Crystals that contain yttrium, calculated volume per atom and net spin moment per atom

For 6 crystals that contain yttrium, the volume per atom and net spin moment per atom were calculated with PBEsol using VASP. The results are given below.

| crystal | structure | volume per atom (Å³) | net moment per atom (μB) |
|---|---|---|---|
| YMn2Si2 | I4/mmm | 15.121 | 0.68 |
| Ba2YRuO6 | Fm-3m | 14.365 | 0.29 |
| YFe5 | P6/mmm | 13.418 | 1.48 |
| Y2MoN2O2 | P-6m2 | 13.337 | 0.11 |
| NdYTa2O8 | P2 | 12.527 | 0.25 |
| CeY2H9 | P-3m1 | 8.695 | 0.09 |

The net spin moment per atom and the volume per atom generally rise together across the table. The tendency does not hold for YFe5 and YMn2Si2. Although YFe5 has the larger net spin moment per atom, 1.48 μB compared with 0.68 μB, its volume per atom of 13.418 Å³ is smaller than the 15.121 Å³ of YMn2Si2. YMn2Si2 shows the largest volume per atom, 15.121 Å³, while CeY2H9 shows the smallest volume per atom, 8.695 Å³.

The results do not indicate which of these crystals can actually be made. Some of them have so far only been proposed on paper.